## Calculated bulk modulus, Fermi velocity, c-axis product of resistivity and mean free path and formation energy of crystals of two elements

Below are calculated values of bulk modulus, Fermi velocity, c-axis product of resistivity and mean free path and formation energy for 6 crystals of two elements. All calculations used PBE in GPAW.

| crystal | bulk modulus (GPa) | mean Fermi velocity (×10⁵ m/s) | c-axis product of resistivity and mean free path (×10⁻¹⁶ Ω m²) | formation energy (eV/atom) |
|---|---|---|---|---|
| VB2 (P6/mmm) | 284 | 4.78 | 6.3 | −0.73 |
| TaB2 (P6/mmm) | 305 | 8.59 | 5.7 | −0.65 |
| YGa2 (P6/mmm) | 72 | 6.29 | 17.9 | −0.65 |
| TiAl (P4/mmm) | 115 | 3.64 | 10.4 | −0.41 |
| Al3Co (P4/mmm) | 106 | 5.78 | 9.4 | −0.26 |
| WMo2 (I4/mmm) | 274 | 6.91 | 6.7 | −0.01 |

Sorting by bulk modulus shows a tendency: a higher bulk modulus is usually paired with a smaller c-axis product of resistivity and mean free path. The tendency does not hold for TiAl and Al3Co. Although TiAl has the higher bulk modulus, 115 GPa against 106 GPa, its c-axis product of resistivity and mean free path of 10.4 ×10⁻¹⁶ Ω m² is larger than the 9.4 ×10⁻¹⁶ Ω m² of Al3Co. The c-axis product of resistivity and mean free path is largest for YGa2, at 17.9 ×10⁻¹⁶ Ω m², and smallest for TaB2, at 5.7 ×10⁻¹⁶ Ω m².